## Maximum atomic spin moment and band gap across crystals of space group R-3m, as calculated

The maximum atomic spin moment and band gap shown for these 6 crystals of space group R-3m are calculated values, obtained with PBEsol in the unnamed plane-wave code.

| crystal | max. spin moment of an atom (μB) | band gap (eV) |
|---|---|---|
| NdSiO | 2.901 | 0.00 |
| NiO | 1.289 | 0.73 |
| KDyTe2 | 4.752 | 0.00 |
| CoAg | 1.798 | 0.00 |
| KGdTe2 | 6.926 | 0.71 |
| GdSiO | 6.724 | 0.49 |

NiO has the smallest maximum atomic spin moment in the set, 1.289 μB, while that of KGdTe2 is the largest, at 6.926 μB. In this table, band gap and maximum atomic spin moment show no clear relation.

Measured band gaps are usually larger than those calculated with PBEsol.